**Computed densities of states near the Fermi level for crystals that contain oxygen**

The following table contains calculated values of the densities of states near the Fermi level for 12 crystals that contain oxygen. The calculations were performed in SIESTA 5.4.2 with vdW-DF. All crystal structures had been relaxed with r2SCAN before the present calculations were made. The mean atomic mass is not a calculated result. It follows directly from the chemical formula.

| crystal | DOS within 0.2 eV of the Fermi level (states/eV per atom) | mean atomic mass (u) |
|---|---|---|
| Cd4Bi2O (I4/mmm) | 0.328 | 126 |
| IrO2 (rutile) | 0.499 | 75 |
| Fe2O3 (R-3c) | 1.253 | 32 |
| VNiO3 (Cmcm) | 0.705 | 32 |
| CsLaPb2O6 (P4/mmm) | 0.250 | 78 |
| Pb4Bi2O (I4/mmm) | 0.221 | 180 |
| Zn4Bi2O (I4/mmm) | 0.289 | 99 |
| VO2 (rutile) | 0.503 | 28 |
| GaInAu2O4 (C2/m) | 0.107 | 80 |
| SrCu2O3 (Cmmm) | 0.315 | 44 |
| RuO2 (rutile) | 0.560 | 44 |
| HfVO4 (R-3m) | 0.509 | 49 |

In general, crystals with a higher density of states near the Fermi level have a lower mean atomic mass, although the relation is not strict. The tendency is not followed by Cd4Bi2O and CsLaPb2O6. Here Cd4Bi2O has the higher density of states near the Fermi level, 0.328 states/eV per atom compared with 0.250 states/eV per atom, while its mean atomic mass of 126 u is higher than the value of 78 u for CsLaPb2O6. The density of states near the Fermi level ranges from 0.107 states/eV per atom for GaInAu2O4 to 1.253 states/eV per atom for Fe2O3.